The following table gives band gaps for 19 crystals that contain chlorine. The values were obtained from r2SCAN calculations performed with the unnamed plane-wave code. The mean atomic mass requires no calculation beyond the formula and is given for reference.

```
crystal                     mean atomic mass (u)  band gap (eV)
CuCl2 (C2/m)                               44.82           0.73
Rb4I3Cl (Pm-3m)                            94.75           4.53
CoCl2 (R-3m)                               43.28           1.55
CsPbCl3 (Amm2)                             89.29           2.67
SrCdCl4 (P-3m1)                            56.97           3.98
CuCl (zinc blende)                         49.50           0.97
MnCl3 (ReO3 type)                          40.32           0.00
RbCl (rock salt)                           60.46           5.55
NaSnCl3 (cubic perovskite)                 49.61           0.95
CrCl3 (R-3)                                39.59           2.45
TlCl (CsCl type)                          119.91           2.51
ZrBrCl3 (R3m)                              55.50           4.55
Cs2Cl3 (P-3m1)                             74.43           0.00
Cs3Cl2 (P-3m1)                             93.93           0.00
SrCl2 (fluorite)                           52.84           5.97
NiCl (CsCl type)                           47.07           0.00
CaCl2 (rutile)                             36.99           5.92
WCl6 (R-3)                                 56.65           1.93
CdCl2 (R-3m)                               61.10           4.05
```

With band gap values of 4.53 eV and 4.55 eV, Rb4I3Cl and ZrBrCl3 are close in this respect. Their mean atomic mass, however, is 94.75 u and 55.50 u respectively. The band gap and the mean atomic mass of these crystals do not appear to be related in any systematic way. A mean band gap of 0.89 eV is found for the 3 entries that contain caesium, as against 2.85 eV for the others.